## Results for crystals of space group Fddd: band gap and volume per atom

The following table gives 12 crystals of space group Fddd together with their band gap and volume per atom, as obtained from PBEsol calculations run in VASP. Measured band gaps are usually larger than those calculated with PBEsol.

```
crystal    band gap (eV)  volume per atom (Å³)
NbSi2               0.00                 14.42
VSn2                0.00                 19.64
Nb                  0.00                 17.77
WSi2                0.00                 13.34
Na2Pd3Se4           0.39                 21.96
Cs2Pd3Se4           1.04                 28.31
Rb2Pd3Se4           0.86                 26.34
AgAuTe              0.00                 25.43
TiGe2               0.00                 15.60
K2Pd3Se4            0.71                 24.86
NbSn2               0.00                 22.00
Rb2Pd3S4            1.24                 24.14
```

As a rule, though not without exceptions, the crystals whose volume per atom is larger also have a larger band gap. One exception is worth pointing out: AgAuTe has a larger volume per atom than Na2Pd3Se4 (25.43 Å³ against 21.96 Å³), but its band gap is smaller, 0.00 eV compared with 0.39 eV. Comparing Rb2Pd3Se4 with Rb2Pd3S4 gives another counterexample. The volume per atom of Rb2Pd3Se4, at 26.34 Å³, is larger than the 24.14 Å³ of Rb2Pd3S4, whereas its band gap, at 0.86 eV, is smaller than the 1.24 eV found for Rb2Pd3S4. The series Na2Pd3Se4 21.96 Å³, K2Pd3Se4 24.86 Å³, Rb2Pd3Se4 26.34 Å³, Cs2Pd3Se4 28.31 Å³ shows a group trend: as the element that changes moves down its group, the volume per atom grows step by step. At one end of the range is Cs2Pd3Se4, whose volume per atom is largest in the table at 28.31 Å³, and at the other end is WSi2, whose volume per atom is smallest, at 13.34 Å³. The 5 crystals that contain palladium have a mean volume per atom of 25.12 Å³, while the rest average 18.31 Å³.